The table below lists the density of states near the Fermi level and net spin moment per atom of 10 films that contain aluminium, calculated at the r2SCAN level with VASP. Structural relaxation preceded these calculations and was done with PBEsol.

```
crystal          crystal structure                     film  DOS within 0.2 eV of the Fermi level (states/eV per atom)  net moment per atom (μB)
Al4CoPtRu2(110)             P4/mmm                    4.2 Å                                                       0.63                       0.2
Ta5Al6Co9(0001)                  –  10 Å, Al at the surface                                                       0.36                       0.2
Al2Ni9Ge(0001)               P-3m1                   12.2 Å                                                       0.71                       0.2
AlNi3(111)              Cu3Au type                    6.1 Å                                                       0.73                       0.3
Al2CoRu(110)                P4/mmm                    4.1 Å                                                       0.55                       0.4
Al3Co(11-20)                  R-3m                    4.2 Å                                                       0.40                       0.4
AlCo(10-10)                   R-3m                    6.2 Å                                                       0.71                       0.6
AlCo2Cu2(110)                 Imm2                    4.1 Å                                                       0.53                       0.7
MnAlGe(001)                 P4/nmm                    5.8 Å                                                       0.47                       1.2
MnAlPt(11-20)             P6_3/mmc                    8.6 Å                                                       0.46                       1.4
```

Comparing the density of states near the Fermi level with the net spin moment per atom, we find no clear trend in this table.